### Table: minimum direct gap and effective electron mass of crystals that contain calcium

Using GPAW at the r2SCAN level, we calculated the minimum direct gap and effective electron mass of 16 crystals that contain calcium. The values are listed below. Structural relaxation was done beforehand, with PBEsol. The mean atomic mass is not a result of the calculations. It follows directly from the chemical formula.

| crystal | structure | mean atomic mass (u) | minimum direct gap (eV) | electron mass (mₑ) |
|---|---|---|---|---|
| CaGaInTe4 | I-4 | 105.00 | 1.095 | 0.263 |
| CaMoO4 | I4_1/amd | 33.34 | 4.099 | 1.198 |
| KCaZrTaO6 | F-43m | 44.73 | 3.280 | 0.487 |
| Ba2CaWO6 | I4/m | 59.46 | 3.412 | 0.895 |
| Ca2GaAgTe4 | I-42m | 96.02 | 1.733 | 0.222 |
| Rb2Ca2BrCl5 | Cmmm | 50.82 | 5.484 | 0.421 |
| CaCdC2O6 | R-3 | 27.25 | 5.080 | 0.823 |
| CaMgC2O6 | R-3 | 18.44 | 6.166 | 1.954 |
| CaAgTeF | P4/nmm | 73.64 | 1.956 | 0.271 |
| CsCaHfNbO6 | F-43m | 54.04 | 2.943 | 0.540 |
| CaI2 | Pnnm | 97.96 | 3.898 | 0.637 |
| CaCrO4 | I4_1/amd | 26.01 | 2.530 | 1.369 |
| CaTa2O6 | P4_2/mnm | 55.33 | 3.148 | 2.122 |
| CaBr2 | Pnnm | 66.63 | 5.163 | 0.789 |
| BaCaTi2O6 | Imm2 | 36.91 | 2.739 | 0.923 |
| CaY2Se4 | spinel | 76.25 | 2.549 | 0.488 |

The mean atomic mass and the effective electron mass broadly move in opposite directions. A crystal with a higher mean atomic mass will usually have a smaller effective electron mass, though not always. The trend does not hold everywhere. Compare CaTa2O6 and CaCdC2O6, with a mean atomic mass of 55.33 u and 27.25 u respectively. Although CaTa2O6 has the higher mean atomic mass, its effective electron mass of 2.122 mₑ is larger than the 0.823 mₑ found for CaCdC2O6.

A further exception is Ba2CaWO6 compared with KCaZrTaO6: Ba2CaWO6 has the higher mean atomic mass (59.46 u against 44.73 u), yet its effective electron mass is larger (0.895 mₑ against 0.487 mₑ). Of the crystals in the table, 3 contain tellurium. Their mean effective electron mass is 0.252 mₑ, whereas that of the rest is 0.973 mₑ. CaTa2O6 has the largest effective electron mass in the table, at 2.122 mₑ, whereas the smallest effective electron mass belongs to Ca2GaAgTe4, at 0.222 mₑ.